**Mean nearest-neighbour distance and density of crystals that contain germanium**

The table lists the mean nearest-neighbour distance and density of 8 crystals that contain germanium, calculated with PBEsol in SIESTA.

```
crystal	structure	mean nearest-neighbour distance (Å)	density (g/cm³)
GeO2	P6_422	1.76	3.538
Si2GeSn	R3m	2.46	4.224
Si2Ge4Sn3C	Cm	2.35	5.133
Ge3Sn4C3	Imm2	2.22	5.982
Zr3GeO8	I-42m	1.96	6.004
Ge3SnPb4	Pmm2	2.75	7.179
TiNbGe4	F222	2.63	7.505
LaPd2Ge3	P6/mmm	2.75	8.399
```

As a rule, where the density is higher, the mean nearest-neighbour distance is larger too. Exceptions exist. For Zr3GeO8, the density is 6.004 g/cm³ and the mean nearest-neighbour distance 1.96 Å, for Si2GeSn they are 4.224 g/cm³ and 2.46 Å, so the density of Zr3GeO8 is higher while its mean nearest-neighbour distance is smaller.